The table lists density and volume per atom for 14 crystals of space group C2/m, calculated with PBE in VASP 6.6.1. Mean atomic mass is taken from the formula alone.

```
crystal,mean atomic mass (u),density (g/cm³),volume per atom (Å³)
Al3C2,20.99,3.04,11.5
Na,22.99,1.03,37.1
Mg,24.30,1.75,23.1
KC,25.55,1.58,26.8
P3C,26.23,2.04,21.4
NaP2,28.31,2.27,20.8
MgAl2Cl2,29.83,1.96,25.3
TiCl2F,34.44,2.64,21.7
SnH2,40.24,5.35,12.5
Ga2SeS3,52.43,4.11,21.2
MgGe2,56.52,4.42,21.2
Co,58.93,9.51,10.3
Cu,63.55,8.76,12.0
MnBi4Se7,120.30,7.23,27.6
```

Of all entries, Na has the largest volume per atom, 37.1 Å³, and Co the smallest volume per atom, 10.3 Å³. A larger volume per atom generally goes with a lower density here, though not in every case. One exception: the volume per atom of MnBi4Se7 is larger than that of NaP2, 27.6 Å³ against 20.8 Å³, yet its density, 7.23 g/cm³, is higher than 2.27 g/cm³. The higher density of MnBi4Se7 comes from heavier atoms (120.30 u on average, against 28.31 u for NaP2), which more than make up for its larger volume per atom.